For 12 crystals that contain oxygen, the table gives the effective electron mass and volume per atom, as calculated with PBE in Quantum ESPRESSO. The mean atomic mass is not a calculated result. It follows from the formula.

| crystal | structure | electron mass (mₑ) | volume per atom (Å³) | mean atomic mass (u) |
|---|---|---|---|---|
| TiRuO3 | R3c | 1.330 | 10.39 | 39 |
| NbBiO5 | Cc | 0.724 | 13.35 | 55 |
| LiCNO | R3m | 0.701 | 11.36 | 12 |
| K2ZrAl2O6 | R-3m | 0.476 | 16.01 | 29 |
| GaBiO3 | R32 | 0.458 | 13.36 | 65 |
| GaAsO4 | P3_121 | 0.444 | 14.60 | 35 |
| ZrHf2SiO8 | Pmm2 | 0.409 | 10.90 | 50 |
| ScGaO3 | Cm | 0.403 | 11.60 | 33 |
| CaSn2PbO6 | Pmm2 | 0.244 | 14.06 | 58 |
| Ga3InO6 | Cm | 0.188 | 11.75 | 42 |
| Zn3GaInO6 | R3m | 0.174 | 12.22 | 43 |
| In2Ge2O7 | Fd-3m | 0.171 | 10.91 | 44 |

The largest volume per atom belongs to K2ZrAl2O6, at 16.01 Å³. The smallest belongs to TiRuO3, at 10.39 Å³. There is no clear relation between the volume per atom and the mean atomic mass of these crystals.